Band gap, density and lattice parameter a of crystals of space group P4/nmm that contain fluorine

The table covers 6 crystals of space group P4/nmm that contain fluorine. Their band gap, density and lattice parameter a were not measured but calculated, using rev-vdW-DF2 as implemented in Quantum ESPRESSO.

\begin{tabular}{lrrr}
\hline
crystal & band gap (eV) & density (g/cm³) & a (Å) \\
\hline
SrPbF4 & 4.187 & 6.23 & 4.50 \\
BaPbF4 & 4.154 & 6.58 & 4.58 \\
BaGeF4 & 3.997 & 4.94 & 4.30 \\
BaSnF4 & 3.572 & 5.24 & 4.39 \\
SnPbF4 & 3.419 & 6.78 & 4.38 \\
TlF & 2.894 & 8.57 & 3.75 \\
\hline
\end{tabular}

A larger band gap tended to go with a larger lattice parameter a in this table. SrPbF4 and BaPbF4 did not fit this. The band gap of SrPbF4 was larger (4.187 eV against 4.154 eV), but its lattice parameter a, 4.50 Å, was smaller than the 4.58 Å of BaPbF4.

The band gap ranged from 2.894 eV for TlF to 4.187 eV for SrPbF4. Averaged over the 3 crystals that contain lead, the band gap was 3.920 eV. For the remaining crystals the mean was 3.488 eV. Along BaGeF4 3.997 eV, BaSnF4 3.572 eV, BaPbF4 4.154 eV, one element moved down its group while the others stayed the same, and the band gap did not move steadily either way.